This table collects calculated values of volume per atom and Debye temperature for 9 crystals of space group R3m. The calculations used PET-OMat-S as implemented in UPET 0.3.1.

| crystal | volume per atom (Å³) | elastic Debye temperature (K) |
|---|---|---|
| AlGa4Sb2As3 | 26.3 | 284.3 |
| Al3GaSbAs3 | 25.2 | 334.8 |
| Al4HgAs4Se | 24.7 | 308.1 |
| Al5Sb2P3 | 24.3 | 373.1 |
| Si3Sn | 23.9 | 390.2 |
| Zn4CdSe3S2 | 23.4 | 268.9 |
| SrZnGaPt | 23.2 | 198.4 |
| HfWSiC | 14.3 | 246.5 |
| NiCuRu2 | 12.8 | 437.7 |

The volume per atom and the Debye temperature show no clear relation in this table. Calculations of this kind do not show whether all of these crystals can be made. Some of them exist only on paper.